### Results for crystals of three elements: Fermi velocity and density of states near the Fermi level

The Fermi velocity and density of states near the Fermi level of 20 crystals of three elements were computed with FLEUR MaX-R8.1, using WC, and are shown in the following table. All structures come from a preceding relaxation carried out with PBEsol. The mean atomic mass in the table is not a result of the calculations. It follows directly from the formula.

| crystal | mean atomic mass (u) | mean Fermi velocity (×10⁵ m/s) | DOS within 0.2 eV of the Fermi level (states/eV per atom) |
|---|---|---|---|
| HfCoBi (half-Heusler) | 148.80 | 1.45 | 0.89 |
| Ti2CuRh (P4/mmm) | 65.55 | 2.06 | 1.17 |
| Fe2CoPd (P3m1) | 69.26 | 2.41 | 1.07 |
| CoNi2Pt (Pmmm) | 92.85 | 2.61 | 1.22 |
| HfTaC (P3m1) | 123.82 | 3.05 | 0.93 |
| La2SiGe (Amm2) | 94.63 | 3.08 | 0.89 |
| TiIrRu2 (P4/mmm) | 110.56 | 3.45 | 1.11 |
| NiRhRu (I4mm) | 87.56 | 3.47 | 1.35 |
| TiV2W (Heusler) | 83.40 | 3.77 | 1.68 |
| TiAl2Ag (P4/mmm) | 52.43 | 4.01 | 0.55 |
| TiNbGe2 (Cmmm) | 71.51 | 4.05 | 0.59 |
| NbAlC2 (P-6m2) | 35.98 | 4.06 | 0.31 |
| AlNiCu (P3m1) | 49.74 | 4.88 | 0.53 |
| Li2CuAs (Heusler) | 38.09 | 5.85 | 0.30 |
| Hg2SeS (P4/mmm) | 128.05 | 6.06 | 0.46 |
| MgSiAs2 (R-3m) | 50.56 | 6.45 | 0.41 |
| MgNiSb (half-Heusler) | 68.25 | 6.83 | 0.47 |
| TaWMo2 (Cmm2) | 139.17 | 7.11 | 0.44 |
| AgAu2Sn (P-6m2) | 155.13 | 7.56 | 0.51 |
| InPtSn (half-Heusler) | 142.87 | 10.53 | 0.31 |

In most cases, the crystals with a higher density of states near the Fermi level are those with a lower Fermi velocity. One exception is TiV2W. Its density of states near the Fermi level is higher than that of HfCoBi (1.68 states/eV per atom against 0.89 states/eV per atom), and still its Fermi velocity, at 3.77 ×10⁵ m/s, is higher than that of HfCoBi, at 1.45 ×10⁵ m/s.